# Results for films with (11-20) faces: band gap, ionisation energy and electron affinity

Calculated band gap, ionisation energy and electron affinity for 7 films with (11-20) faces are tabulated here. Method: r2SCAN+D4, program: the unnamed code. Relaxation was done separately, with PBE, ahead of these calculations.

| crystal | crystal structure | film | band gap (eV) | ionisation energy (eV) | electron affinity (eV) |
|---|---|---|---|---|---|
| Mg3ZnO4(11-20) | R-3m | 7.6 Å | 1.8 | 4.83 | 3.030 |
| Ga5As2P3(11-20) | R3m | 4.0 Å | 2.1 | 5.70 | 3.628 |
| GaInAs2(11-20) | P3m1 | 4.2 Å | 2.0 | 5.66 | 3.636 |
| CdHgTeS(11-20) | P3m1 | 4.5 Å | 2.1 | 5.84 | 3.761 |
| Al2PN(11-20) | P3m1 | 12.2 Å | 1.2 | 5.15 | 3.985 |
| MgHgTeSe(11-20) | R3m | 13.5 Å | 1.3 | 5.51 | 4.178 |
| InCuO2(11-20) | P6_3/mmc | 8.4 Å | 0.4 | 4.63 | 4.232 |

As a rule, though not without exceptions, a crystal with a higher ionisation energy also has a larger band gap. Al2PN(11-20) and Mg3ZnO4(11-20) run against this: Al2PN(11-20) has the higher ionisation energy (5.15 eV against 4.83 eV), yet its band gap is smaller, 1.2 eV against 1.8 eV. The ionisation energy spans 4.63 eV (InCuO2(11-20)) to 5.84 eV (CdHgTeS(11-20)).